# Calculated formation energy and volume per atom for crystals of three elements

For 8 crystals of three elements, formation energy and volume per atom were computed using PBE in VASP 6.6.1, and the results are collected below.

| crystal | formation energy (eV/atom) | volume per atom (Å³) |
|---|---|---|
| V6Ni7Si2 (Fd-3m) | -0.160 | 12.2 |
| Fe2NiPt3 (P2/m) | -0.194 | 13.8 |
| Nb4Pt3P8 (P-4m2) | -0.475 | 15.6 |
| NiCuS2 (P-6m2) | -0.169 | 16.4 |
| TbCr2As2 (Pmmn) | -0.348 | 18.7 |
| Na2NiSn3 (P6_3/mmc) | -0.148 | 24.6 |
| Sm11Mg9Fe4 (Cmmm) | -0.003 | 25.7 |
| SnPb3S4 (Pm-3m) | -0.495 | 26.7 |

Between SnPb3S4 (-0.495 eV/atom) and Sm11Mg9Fe4 (-0.003 eV/atom) lies the whole spread of formation energy in this table. For these entries, formation energy and volume per atom appear unrelated. Mean formation energy: -0.168 eV/atom for the 4 crystals that contain nickel, -0.330 eV/atom for all others.